Crystals of three elements: calculated density, formation energy and mean nearest-neighbour distance

For 13 crystals of three elements, the density, formation energy and mean nearest-neighbour distance listed here were calculated with HSE06, using the unnamed plane-wave code. The mean atomic mass is given by the chemical formula alone and was not calculated.

```
crystal   structure  density (g/cm³)  formation energy (eV/atom)  mean nearest-neighbour distance (Å)  mean atomic mass (u)
BaCaPb4        Pnma              8.2                      -0.434                                3.225                167.70
AgBSe2        I-42d              6.0                      -0.151                                2.226                 69.16
ZrHfPb4         P-1             12.1                      -0.038                                3.071                183.09
BaSrO2       P4/mmm              5.5                      -2.611                                2.679                 64.24
Al3Co4Si         R3              6.3                      -0.277                                2.295                 43.10
Zn6SeS5        C2/m              5.2                      -0.630                                2.507                 52.63
HfTi3N4      I4/mmm              7.9                      -1.782                                2.136                 47.26
HfTiSi        P-62m              8.2                      -0.828                                2.642                 84.81
CrMoP2        P-3m1              6.7                      -0.381                                2.343                 52.47
Nb2Cr3Mo       R-3m              8.4                       0.569                                2.606                 72.96
NbMo2Si6       C222              6.2                      -0.536                                2.536                 50.37
NiSiGe       P4/mmm              6.2                      -0.253                                2.370                 53.14
PdPt3Si8       C2/m              8.1                      -0.444                                2.387                 76.36
```

The mean nearest-neighbour distance ranges from 2.136 Å for HfTi3N4 to 3.225 Å for BaCaPb4. In general, a larger mean nearest-neighbour distance goes together with a higher mean atomic mass, though not in every case. An exception appears with NbMo2Si6 and AgBSe2. Although NbMo2Si6 has the larger mean nearest-neighbour distance (2.536 Å against 2.226 Å), its mean atomic mass of 50.37 u is lower than the 69.16 u of AgBSe2.